Collected here are 8 films that contain zirconium together with their work function and density of states near the Fermi level, as calculated in GPAW 26.7.0 with revPBE. The geometries were taken from an earlier relaxation with PBEsol, a method different from the one used here.

| crystal | crystal structure | film | work function (eV) | DOS within 0.2 eV of the Fermi level (states/eV per atom) |
|---|---|---|---|---|
| ZrTiSi4(010) | Amm2 | 9.0 Å | 4.24 | 0.5 |
| ZrHfC2(110) | P4/mmm | 9.3 Å | 3.80 | 0.2 |
| Zr3Hf(0001) | P6_3/mmc | 5.1 Å | 4.01 | 1.6 |
| ZrCo2Si2(100) | I4/mmm | 5.6 Å | 4.37 | 1.1 |
| ZrWTe8(100) | P422 | 19.4 Å | 4.55 | 0.5 |
| ZrNiSi2(010) | Pmn2_1 | 11.3 Å | 3.11 | 0.5 |
| ZrTiSiGe(010) | P2_1/m | 7.4 Å | 3.58 | 0.6 |
| ZrTiCo2(110) | – | 8 Å, Zr at the surface | 3.38 | 0.8 |

In this table, the work function and the density of states near the Fermi level show no clear relation to each other. Of the crystals in the table, ZrWTe8(100) has the largest work function, at 4.55 eV, while ZrNiSi2(010) has the smallest, at 3.11 eV.